Values of band gap, minimum optical phonon frequency and maximum zone-centre phonon frequency without LO shift for 11 crystals of space group P3m1 that contain sulfur follow. They were calculated with PBEsol in Quantum ESPRESSO.

| crystal | band gap (eV) | min. optical phonon at Γ (cm⁻¹) | max. phonon at Γ, no LO shift (cm⁻¹) |
|---|---|---|---|
| MgPbSeS | 1.0 | 28.2 | 320.37 |
| MgZn3TeS3 | 0.3 | 41.5 | 361.97 |
| ZnCd2S3 | 1.1 | 37.6 | 324.89 |
| Cd2HgS3 | 0.3 | 26.7 | 289.97 |
| MgZnCdS3 | 1.7 | 42.4 | 365.54 |
| CdHg3TeS3 | 0.0 | 15.1 | 273.93 |
| Hg6Te3Se2S | 0.0 | 13.6 | 232.44 |
| Hg3Te2S | 0.0 | 17.0 | 235.04 |
| MgZn3S4 | 2.2 | 50.1 | 388.76 |
| ZnPbSeS | 0.6 | 25.2 | 288.67 |
| Zn4Te2SeS | 0.4 | 33.5 | 309.31 |

With maximum zone-centre phonon frequency without LO shift values of 361.97 cm⁻¹ and 365.54 cm⁻¹, MgZn3TeS3 and MgZnCdS3 are close, yet their band gap differs clearly: 0.3 eV against 1.7 eV. In most cases a crystal with a higher maximum zone-centre phonon frequency without LO shift also has a larger band gap.

Compared with ZnPbSeS, MgZn3TeS3 has the higher maximum zone-centre phonon frequency without LO shift (361.97 cm⁻¹ against 288.67 cm⁻¹), yet its band gap of 0.3 eV is smaller than the 0.6 eV of ZnPbSeS. Mean band gap: 0.1 eV for the 5 crystals that contain tellurium, 1.2 eV for the rest.